We calculated the change in volume per atom, density of states near the Fermi level and distance to the site's neighbours of 8 point defects in crystals that contain nitrogen with LDA, using the unnamed plane-wave code. The results are shown in the table below.

```
crystal     crystal structure                      defect  change in volume (%)  DOS within 0.4 eV of the Fermi level (states/eV per atom)  mean distance to neighbours (Å)
Zr3Hf3C2N2                 Pm   S-doped, cell of 30 atoms                 2.583                                                      0.499                           2.4217
Hf3TaNb2N6               P3m1  Zr-doped, cell of 48 atoms                 0.148                                                      0.302                           2.2252
WMoN2                    P3m1                       25% O                 1.611                                                      0.506                           2.2734
Hf3MoN4                Pmn2_1                    8.33% Nb                −0.614                                                      0.367                           2.2038
MoN                  P6_3/mmc   W-doped, cell of 32 atoms                 0.144                                                      0.393                           2.1066
NbN                   WC type                    12.5% Zn                −0.659                                                      0.413                           2.2496
Al2Ga4PN5                P3m1  Zn-doped, cell of 48 atoms                 0.033                                                      0.043                           2.0185
Hf4CN2                 I4/mmm   S-doped, cell of 35 atoms                 2.582                                                      0.416                           2.4151
```

Comparing any two crystals in the table, the one with the larger distance to the site's neighbours will usually have the higher density of states near the Fermi level too. This is a general pattern rather than a rule without exceptions. We can see an exception when we compare Zr-doped Hf3TaNb2N6 with W-doped MoN. Zr-doped Hf3TaNb2N6 has the larger distance to the site's neighbours (2.2252 Å against 2.1066 Å), and yet its density of states near the Fermi level of 0.302 states/eV per atom is lower than the 0.393 states/eV per atom of W-doped MoN. Among these crystals, the distance to the site's neighbours is largest for S-doped Zr3Hf3C2N2, where it reaches 2.4217 Å. It is smallest for Zn-doped Al2Ga4PN5, at 2.0185 Å. Taking the mean distance to the site's neighbours over the 4 crystals that contain hafnium gives 2.3165 Å. For the remaining crystals, the mean is 2.1620 Å.